Calculated values of the elastic constant C44 and elastic constant C13 are reported for 8 crystals of space group P-3m1. All calculations were performed with SevenNet 0.13.0 at the SevenNet-l3i5 level.

| crystal | C44 (GPa) | C13 (GPa) |
|---|---|---|
| HfMoN2 | 91.20 | 292.98 |
| LuGa2BiO6 | 90.05 | 140.33 |
| ScGa2InO6 | 93.05 | 124.77 |
| Hf4Al2CN | 69.54 | 100.08 |
| Ag8OF3 | 19.89 | 76.10 |
| NiCu2PdSn4 | 36.26 | 64.45 |
| SnPb2TeSe2 | 34.59 | 34.68 |
| CdPb2Te3 | 17.41 | 31.14 |

The highest elastic constant C13 is found for HfMoN2 (292.98 GPa), the lowest for CdPb2Te3 (31.14 GPa). Crystals with a higher elastic constant C44 tend to show a higher elastic constant C13 as well. One counterexample is found in ScGa2InO6, whose elastic constant C44 is higher than that of HfMoN2 (93.05 GPa against 91.20 GPa) while its elastic constant C13 is lower (124.77 GPa against 292.98 GPa). A close match in elastic constant C44 between HfMoN2 (91.20 GPa) and LuGa2BiO6 (90.05 GPa) is not reflected in the elastic constant C13, which amounts to 292.98 GPa and 140.33 GPa, respectively.